Computed density and volume per atom for crystals that contain oxygen

This table covers 12 crystals that contain oxygen. Its columns give the density and volume per atom, computed with PBE using the unnamed plane-wave code. The mean atomic mass needs no calculation of this kind. You can read it off the formula.

| crystal | structure | density (g/cm³) | volume per atom (Å³) | mean atomic mass (u) |
|---|---|---|---|---|
| SnBi2O4 | spinel | 7.7 | 18.46 | 85.8 |
| Gd3O5 | P-3m1 | 7.5 | 15.22 | 69.0 |
| BiVO4 | I4_1/amd | 6.1 | 14.77 | 54.0 |
| La2Zr3O | P6/mmm | 5.9 | 26.74 | 94.6 |
| LaO4 | P6/mmm | 5.7 | 11.89 | 40.6 |
| La3YO2 | R-3m | 5.4 | 27.41 | 89.6 |
| Cu3O2 | P6/mmm | 5.2 | 14.15 | 44.5 |
| Ge2TeO3 | P6/mmm | 5.0 | 17.67 | 53.5 |
| SrVHO2 | P4/mmm | 4.9 | 11.52 | 34.3 |
| TiHO | Pmmm | 4.1 | 8.84 | 21.6 |
| Be2SO3 | P6/mmm | 3.3 | 8.17 | 16.3 |
| Ca2O | cubic Laves | 1.8 | 28.91 | 32.1 |

Now compare the volume per atom with the mean atomic mass. Crystals whose volume per atom is larger mostly have a higher mean atomic mass too. This is a tendency, not a strict rule. Not every pair follows this. For Ca2O, the volume per atom is 28.91 Å³, above the 15.22 Å³ of Gd3O5. But the mean atomic mass of Ca2O is 32.1 u, which is lower than the 69.0 u of Gd3O5.